### Films with (010) faces: mean nearest-neighbour distance and surface energy

The 13 films with (010) faces in the following table were each treated with PET-OMat-S in UPET, and the table shows the calculated mean nearest-neighbour distance and surface energy.

| crystal | crystal structure | film | mean nearest-neighbour distance (Å) | surface energy (J/m²) |
|---|---|---|---|---|
| GaInAsP(010) | Pmc2_1 | 21.5 Å | 2.47 | 0.493 |
| Al5Cu3Ag2(010) | C2/m | 6.2 Å | 2.55 | 1.039 |
| RuAs2(010) | Pnnm | 6.2 Å | 2.41 | 1.168 |
| MoSi2C3(010) | Imm2 | 19.3 Å | 1.88 | 1.590 |
| VPt2(010) | Immm | 9.6 Å | 2.66 | 2.536 |
| TaNbP2(010) | Cm | 6.6 Å | 2.46 | 2.575 |
| Ti2AlCo2Ir(010) | Amm2 | 7.5 Å | 2.46 | 2.010 |
| SiGeSnN4(010) | P2_1/m | 7.8 Å | 1.79 | 1.709 |
| NbSn2(010) | Fddd | 7.4 Å | 2.86 | 1.100 |
| NiPtSi2(010) | Pmc2_1 | 5.9 Å | 2.31 | 1.828 |
| FeCo(010) | Cmmm | 8.1 Å | 2.42 | 2.301 |
| NiPdSi2(010) | Pmmn | 8.2 Å | 2.37 | 1.241 |
| HfPtSi2(010) | Pmn2_1 | 5.7 Å | 2.51 | 1.431 |

Knowing the mean nearest-neighbour distance of a crystal in this table tells us little about its surface energy.